# Crystals of space group P6_3mc: effective electron mass and shear modulus

Listed below are 13 crystals of space group P6_3mc with their effective electron mass and shear modulus, all calculated in GPAW with PBEsol.

```
crystal  electron mass (mₑ)  shear modulus (GPa)
VAlC2                 0.628                 60.2
H4NF                  0.626                  5.7
ZnBeS2                0.400                 44.4
Li6ZnS4               0.354                 13.6
NaLi2Sb               0.342                 17.8
CsSnAs                0.339                 15.9
CaAlAsO               0.307                 42.4
LiMgSb                0.286                 16.8
ZnS                   0.170                 34.5
CaAlBiO               0.164                 29.3
MgZnSe2               0.126                 19.7
MgHgS2                0.113                 16.0
ZnSe                  0.095                 28.8
```

Sorting the table by effective electron mass leaves the shear modulus without a clear pattern.